# Screening crystals of four elements by bulk modulus, shear modulus and minimum optical phonon frequency

This screening covered 8 crystals of four elements. Their bulk modulus, shear modulus and minimum optical phonon frequency were computed with SevenNet-0 in SevenNet and are collected in the table.

| crystal | bulk modulus (GPa) | shear modulus (GPa) | min. optical phonon at Γ (cm⁻¹) |
|---|---|---|---|
| Cs2SnPbF6 (P4/mmm) | 41.49 | 16 | -183.29 |
| Ba3HfTi2O9 (P-3m1) | 160.72 | 97 | -132.99 |
| CaV2PbO6 (P4/mmm) | 151.26 | 47 | -79.50 |
| Al3Ga2BiAs4 (R3m) | 56.01 | 24 | 32.99 |
| Ta2VRu3Si3 (Amm2) | 215.82 | 43 | 67.66 |
| NiPtRu2Si4 (Pm) | 160.66 | 53 | 80.13 |
| InCuAgRh (Pmmm) | 125.39 | 30 | 88.27 |
| Mg2SiGeN4 (Pc) | 158.01 | 83 | 164.66 |

Ba3HfTi2O9 has the highest shear modulus in the set, at 97 GPa, while the lowest shear modulus belongs to Cs2SnPbF6, at 16 GPa. In this set, a higher bulk modulus generally comes with a higher shear modulus, although the relation is not strict. The trend has exceptions. Ta2VRu3Si3 has a higher bulk modulus than Mg2SiGeN4 (215.82 GPa against 158.01 GPa), yet its shear modulus, 43 GPa, is lower than that of Mg2SiGeN4, 83 GPa. A negative value in this table stands for an imaginary phonon frequency. An imaginary frequency means that the structure is not stable in this form. Whether all of these crystals can be made is not something calculations of this kind can answer. Some of them exist only on paper.